### Results for crystals of two elements: minimum direct gap, density and volume per atom

The table lists minimum direct gap, density and volume per atom for 9 crystals of two elements, calculated with RPBE in the unnamed code.

| crystal | structure | minimum direct gap (eV) | density (g/cm³) | volume per atom (Å³) |
|---|---|---|---|---|
| ZrO2 | I4_1/amd | 4.098 | 4.594 | 14.8 |
| ZrO2 | Pca2_1 | 4.050 | 5.733 | 11.9 |
| ZrO2 | P4_2/mnm | 3.580 | 5.116 | 13.3 |
| BAs | zinc blende | 3.235 | 5.019 | 14.2 |
| AlAs | zinc blende | 1.734 | 3.520 | 24.0 |
| AlAs | wurtzite | 1.713 | 3.521 | 24.0 |
| LaAs | zinc blende | 1.584 | 4.375 | 40.6 |
| MnTe | NiAs type | 0.579 | 6.122 | 24.8 |
| LaAs | P6_3/mmc | 0.527 | 4.777 | 37.2 |

ZrO2 (I4_1/amd) tops the table in minimum direct gap with 4.098 eV, while LaAs (P6_3/mmc) comes last with 0.527 eV. The minimum direct gap and the volume per atom tend to move in opposite directions: a larger minimum direct gap usually comes with a smaller volume per atom. The tendency does not hold for ZrO2 (I4_1/amd) and ZrO2 (P4_2/mnm). The minimum direct gap of ZrO2 (I4_1/amd) is larger, at 4.098 eV against 3.580 eV, but its volume per atom is larger: 14.8 Å³ against 13.3 Å³. A mean minimum direct gap of 3.909 eV holds for the 3 crystals that contain oxygen, compared with 1.562 eV for the others.